Calculated defect formation energy and density of states near the Fermi level for point defects in crystals that contain hafnium

This table covers 11 point defects in crystals that contain hafnium. For each crystal it gives defect formation energy and density of states near the Fermi level. The values come from PBE+D3(BJ) calculations run in VASP 6.6.1.

```
crystal       crystal structure                                              defect  defect formation energy (eV)  DOS within 0.4 eV of the Fermi level (states/eV per atom)
Hf2TeSe3                   P3m1                 Se-on-Te antisite, cell of 24 atoms                          -0.8                                                      0.153
HfNb2SnS8                  P3m1                   Nb interstitial, cell of 49 atoms                          -1.3                                                      0.358
Hf3SnSe8                  P-3m1         Se vacancy (next to 3 Hf), cell of 35 atoms                           2.0                                                      0.141
HfNbS4                    P-3m1                 Hf-on-Nb antisite, cell of 24 atoms                          -1.6                                                      0.291
Hf2TiTa2Se10               P3m1         Se vacancy (site 4 of 10), cell of 44 atoms                           3.4                                                      0.434
Hf2Te2SeS                    Cm                        Se vacancy, cell of 35 atoms                           3.2                                                      0.273
HfTe2                 CdI2 type                 Te-on-Hf antisite, cell of 27 atoms                           4.5                                                      0.273
Hf2TeSe2S                  P3m1                 Se-on-Te antisite, cell of 24 atoms                          -0.8                                                      0.159
HfTiTe4                   P-3m1  Ti-on-Te antisite (next to 3 Hf), cell of 24 atoms                           3.3                                                      0.620
ZrHfTe2S2                  P3m1                        Hf vacancy, cell of 23 atoms                           4.8                                                      0.273
ZrHf4TeSe9                 P3m1                   Cu interstitial, cell of 46 atoms                           0.4                                                      0.167
```

The defect formation energy is highest for the Hf vacancy in ZrHfTe2S2 (4.8 eV) and lowest for the Hf-on-Nb antisite in HfNbS4 (-1.6 eV). No clear tendency links the defect formation energy to the density of states near the Fermi level in these data.

The workflow treats the defects as neutral. The reference for exchanged atoms is the pure elements.